This table covers 13 crystals that contain manganese. For each of them it gives the formation energy and net spin moment per atom outside the frozen 4f shells. The values come from PBE calculations run in VASP.

| crystal | formation energy (eV/atom) | net moment per atom, without frozen 4f (μB) |
|---|---|---|
| Nd3Mn8Ge4 (P6_3mc) | -0.30 | 0.3 |
| Nd6Mn4PdPt12 (I4/mmm) | -0.81 | 0.0 |
| Ho2VMn5B2 (P4/mbm) | -0.12 | 0.8 |
| La2TbMn3Ge7 (Amm2) | -0.44 | 0.0 |
| HoY2Mn8Ge6 (Fmmm) | -0.28 | 1.0 |
| CaTb2Mg2Mn13 (R-3m) | 0.18 | 0.6 |
| Tm4MnS7 (Cm) | -2.08 | 0.0 |
| Pr3MnBi5 (P6_3/mcm) | -0.55 | 0.4 |
| LaSmMn10 (Immm) | 0.18 | 0.6 |
| TmMn5Ga7 (Imm2) | -0.23 | 0.7 |
| Pr2Mn2In9Ru (Cmcm) | -0.16 | 0.4 |
| TbMn2Ir2B4 (P4_2) | -0.54 | 0.2 |
| Tm2Mn12InSn11 (P-6m2) | -0.10 | 1.0 |

The table shows a tendency. A larger net spin moment per atom outside the frozen 4f shells usually comes with a higher formation energy. HoY2Mn8Ge6 does not fit this pattern when set beside CaTb2Mg2Mn13. Its net spin moment per atom outside the frozen 4f shells is larger, 1.0 μB against 0.6 μB. Its formation energy is lower, -0.28 eV/atom against 0.18 eV/atom.